**Calculated density and mean nearest-neighbour distance of crystals that contain hydrogen**

The density and mean nearest-neighbour distance of 8 crystals that contain hydrogen were calculated with MACE-MPA-0+D3(BJ), using MACE, and are collected in the table.

| crystal | structure | density (g/cm³) | mean nearest-neighbour distance (Å) |
|---|---|---|---|
| LiH2N | I-4 | 1.22 | 1.293 |
| Na2BH4ClO4 | P4/nmm | 2.13 | 1.369 |
| ScHO2 | P2_1/m | 3.56 | 1.545 |
| KHF2 | I4/mcm | 2.33 | 1.559 |
| NaHSeO4 | P2_1/c | 2.99 | 1.569 |
| SrMgFeH6 | F-43m | 3.60 | 1.770 |
| YbH2 | Pnma | 9.01 | 2.231 |
| K2CaH2Br2 | P4/mmm | 2.42 | 2.661 |

- On the whole, the density is higher where the mean nearest-neighbour distance is larger.
- The tendency does not hold for K2CaH2Br2 and ScHO2. Although K2CaH2Br2 has the larger mean nearest-neighbour distance of the two (2.661 Å, 1.545 Å), its density of 2.42 g/cm³ is lower than the 3.56 g/cm³ of ScHO2.
- The mean nearest-neighbour distance ranges from 1.293 Å for LiH2N to 2.661 Å for K2CaH2Br2.